## Calculated Fermi velocity and lattice parameter a of crystals of space group I4/mmm that contain tungsten

The Fermi velocity and lattice parameter a of 10 crystals of space group I4/mmm that contain tungsten were calculated with PBE by means of CP2K 2026.2. The values are reported in the table below. The mean atomic mass given in the table is not a result of the calculations but follows directly from the formula.

```
crystal  mean atomic mass (u)  mean Fermi velocity (×10⁵ m/s)  a (Å)
AgW2                   158.52                            5.62   2.69
Ru2W                   128.66                            2.63   3.11
WAs2                   111.23                            4.65   3.11
TaW2                   182.88                            7.64   3.21
NbW2                   153.53                            7.97   3.21
Ti2W                    93.19                            2.63   3.23
Ta2W                   181.91                            5.27   3.25
W2Ge                   146.77                            4.25   3.27
WGe2                   109.70                            4.64   3.35
Ga3W                    98.25                            3.46   3.84
```

As a rule, though not without exceptions, the crystals with the higher Fermi velocities are also those with the higher mean atomic masses. Comparison of WAs2 with W2Ge shows a departure from this pattern. The Fermi velocity of WAs2 is higher (4.65 ×10⁵ m/s compared with 4.25 ×10⁵ m/s), whereas its mean atomic mass is lower (111.23 u compared with 146.77 u).